Data set on crystals of space group P3m1: minimum optical phonon frequency and elastic constant C13

In the table, 18 crystals of space group P3m1 are listed together with their minimum optical phonon frequency and elastic constant C13, obtained from PET-MAD-S 1.6 calculations performed in UPET 0.3.1. The column of mean atomic mass is given for reference and follows from the formula alone.

```json
[
  {"crystal": "B2PN", "min. optical phonon at Γ (cm⁻¹)": 300, "C13 (GPa)": 79.8, "mean atomic mass (u)": 16.65},
  {"crystal": "Al2PN", "min. optical phonon at Γ (cm⁻¹)": 170, "C13 (GPa)": 73.5, "mean atomic mass (u)": 24.74},
  {"crystal": "Al3CuPt", "min. optical phonon at Γ (cm⁻¹)": 125, "C13 (GPa)": 56.3, "mean atomic mass (u)": 67.91},
  {"crystal": "Ti2MoCN2", "min. optical phonon at Γ (cm⁻¹)": 113, "C13 (GPa)": 197.7, "mean atomic mass (u)": 38.62},
  {"crystal": "TaNb2Si3C6", "min. optical phonon at Γ (cm⁻¹)": 72, "C13 (GPa)": 115.7, "mean atomic mass (u)": 43.59},
  {"crystal": "In2CS", "min. optical phonon at Γ (cm⁻¹)": 72, "C13 (GPa)": 34.0, "mean atomic mass (u)": 68.43},
  {"crystal": "Al3SbAsP", "min. optical phonon at Γ (cm⁻¹)": 59, "C13 (GPa)": 33.9, "mean atomic mass (u)": 51.43},
  {"crystal": "AgPdSnSb", "min. optical phonon at Γ (cm⁻¹)": 58, "C13 (GPa)": 52.9, "mean atomic mass (u)": 113.69},
  {"crystal": "GaBBi2", "min. optical phonon at Γ (cm⁻¹)": 44, "C13 (GPa)": 26.6, "mean atomic mass (u)": 124.62},
  {"crystal": "GaIn5P6", "min. optical phonon at Γ (cm⁻¹)": 35, "C13 (GPa)": 34.4, "mean atomic mass (u)": 69.14},
  {"crystal": "Cd2AsCl", "min. optical phonon at Γ (cm⁻¹)": 34, "C13 (GPa)": 17.8, "mean atomic mass (u)": 83.80},
  {"crystal": "AlGa4InAs6", "min. optical phonon at Γ (cm⁻¹)": 34, "C13 (GPa)": 27.8, "mean atomic mass (u)": 72.52},
  {"crystal": "Cu3SeS2", "min. optical phonon at Γ (cm⁻¹)": 34, "C13 (GPa)": 72.8, "mean atomic mass (u)": 55.62},
  {"crystal": "Al2Ga5Ge", "min. optical phonon at Γ (cm⁻¹)": 29, "C13 (GPa)": 42.3, "mean atomic mass (u)": 59.40},
  {"crystal": "MgHgTeSe", "min. optical phonon at Γ (cm⁻¹)": 26, "C13 (GPa)": 27.3, "mean atomic mass (u)": 107.87},
  {"crystal": "Zn5Cd3S8", "min. optical phonon at Γ (cm⁻¹)": 22, "C13 (GPa)": 44.9, "mean atomic mass (u)": 57.54},
  {"crystal": "CdPbTeSe", "min. optical phonon at Γ (cm⁻¹)": 20, "C13 (GPa)": 32.5, "mean atomic mass (u)": 131.55},
  {"crystal": "HgPbTe2", "min. optical phonon at Γ (cm⁻¹)": 12, "C13 (GPa)": 19.9, "mean atomic mass (u)": 165.75}
]
```

- An inverse relation between elastic constant C13 and mean atomic mass is observed: a higher elastic constant C13 mostly goes with a lower mean atomic mass.
- A counterexample is AgPdSnSb, whose elastic constant C13 (52.9 GPa) is higher than that of Al3SbAsP (33.9 GPa) but whose mean atomic mass (113.69 u) is higher than the value for Al3SbAsP (51.43 u).
- Similarly, the results for CdPbTeSe and Cd2AsCl do not fit the tendency. With 32.5 GPa and 17.8 GPa, respectively, the elastic constant C13 is higher for CdPbTeSe, but the mean atomic mass of CdPbTeSe, 131.55 u, is higher than that of Cd2AsCl, 83.80 u.